Using GPAW 26.7.0 with local orbitals at the LDA level, the band gaps were worked out for 11 crystals that contain iodine, as the table shows. The atomic positions and cells came from an earlier relaxation with r2SCAN+D3(BJ). The column of mean atomic masses derived from the formulas, not from the calculations.

| crystal | band gap (eV) | mean atomic mass (u) |
|---|---|---|
| TiSiP2I2 (Pm) | 0.00 | 65.28 |
| YCI (C2/m) | 0.00 | 75.94 |
| WMoP2I2 (Pmc2_1) | 0.00 | 99.26 |
| TeI2 (rutile) | 0.56 | 127.13 |
| TaI2Cl2 (Immm) | 0.99 | 101.13 |
| NbAlAs2I2 (P2/m) | 0.00 | 87.26 |
| Be4IBr6Cl (Pm) | 4.73 | 56.49 |
| ZrTiI8 (C2) | 1.02 | 115.43 |
| TeI4 (I4_1/amd) | 1.31 | 127.04 |
| PI5 (P4/nmm) | 0.00 | 110.91 |
| SnPbI6 (R3) | 0.61 | 135.91 |

There was no obvious pattern connecting the band gap to the mean atomic mass in this set. With LDA, band gaps usually come out smaller than the measured ones.